Computed effective electron mass, formation energy and minimum direct gap of crystals of four elements

The values of effective electron mass, formation energy and minimum direct gap in the table come from PBEsol calculations in SIESTA 5.4.2 on 9 crystals of four elements. We derive the mean atomic mass from the formula, not from the calculations.

| crystal | structure | electron mass (mₑ) | formation energy (eV/atom) | minimum direct gap (eV) | mean atomic mass (u) |
|---|---|---|---|---|---|
| LaTlAsCl | R3m | 1.457 | -1.31 | 2.123 | 113.4 |
| NbVWO8 | Cm | 0.838 | -2.52 | 1.722 | 41.4 |
| SrZrAl2O6 | P4/mmm | 0.591 | -3.14 | 2.287 | 32.9 |
| Ti5Pt5Si2Ge3 | R3m | 0.530 | -0.90 | 1.274 | 99.3 |
| SrCaZr2O6 | Fm-3m | 0.483 | -3.40 | 3.197 | 40.6 |
| LaScAu2O4 | C2/m | 0.389 | -2.26 | 2.349 | 80.2 |
| ZrPt2SnS8 | C2/m | 0.351 | -0.79 | 0.613 | 71.4 |
| Mg2ZnCdO4 | P4mm | 0.243 | -2.04 | 2.102 | 36.3 |
| Na3Ag3I2O2 | P-4m2 | 0.233 | -0.91 | 1.529 | 67.8 |

- At 3.197 eV, the minimum direct gap of SrCaZr2O6 exceeds that of every other crystal here, and at 0.613 eV, the minimum direct gap of ZrPt2SnS8 falls below all the rest.
- Crystals with a higher formation energy mostly have a smaller minimum direct gap.
- An exception is LaTlAsCl, whose formation energy of -1.31 eV/atom is higher than that of NbVWO8 (-2.52 eV/atom), while its minimum direct gap, 2.123 eV, is larger than that of NbVWO8, 1.722 eV.
- The mean minimum direct gap reaches 2.198 eV among the 6 crystals that contain oxygen and 1.337 eV among the rest.